The table lists the mean nearest-neighbour distance and surface energy of 9 films with (11-20) faces, as calculated with PBEsol in GPAW.

```
crystal         crystal structure   film  mean nearest-neighbour distance (Å)  surface energy (J/m²)
AlInP2(11-20)                P3m1  8.0 Å                                 2.39                    0.7
YAuGe(11-20)               P6_3mc  6.6 Å                                 2.75                    1.5
WP(11-20)                 WC type  8.0 Å                                 2.42                    2.7
Al3AsN2(11-20)               P3m1  9.8 Å                                 1.97                    0.5
BaSrPI(11-20)                 R3m  6.9 Å                                 3.04                    0.6
CsLiS(11-20)             P6_3/mmc  6.4 Å                                 2.62                    0.4
ZnSiP2(11-20)                P3m1  3.7 Å                                 2.19                    0.5
ZnCuTeS(11-20)                R3m  5.7 Å                                 2.30                    0.5
SiPbC2(11-20)                P3m1  6.8 Å                                 1.97                    1.3
```

No systematic connection is found between the surface energy and the mean nearest-neighbour distance of the crystals listed.